Using PET-OMat-S as implemented in UPET, the shear modulus, Poisson's ratio, transverse speed of sound and longitudinal speed of sound were computed for 7 crystals of space group Fm-3m. The table summarizes these values.

| crystal | shear modulus (GPa) | Poisson's ratio | transverse speed of sound (km/s) | longitudinal speed of sound (km/s) |
|---|---|---|---|---|
| Ba2FeTeO6 | 33.27 | 0.363 | 2.3 | 4.90 |
| NbW7C8 | 181.27 | 0.293 | 3.5 | 6.55 |
| K2ReBr6 | 4.65 | 0.320 | 1.1 | 2.07 |
| Cu7W | 40.89 | 0.379 | 2.0 | 4.51 |
| Mn3Al | 83.33 | 0.234 | 3.5 | 6.00 |
| BaSrMn2O6 | 79.90 | 0.209 | 3.7 | 6.12 |
| Co7Ni | 97.43 | 0.260 | 3.3 | 5.77 |

The shear modulus ranges from 4.65 GPa for K2ReBr6 to 181.27 GPa for NbW7C8. As a rule, though not without exceptions, the crystals whose longitudinal speed of sound is higher are also those whose shear modulus is higher. Not every pair follows this rule. With 6.12 km/s against 5.77 km/s, BaSrMn2O6 has a higher longitudinal speed of sound than Co7Ni, but its shear modulus is lower: 79.90 GPa compared with 97.43 GPa.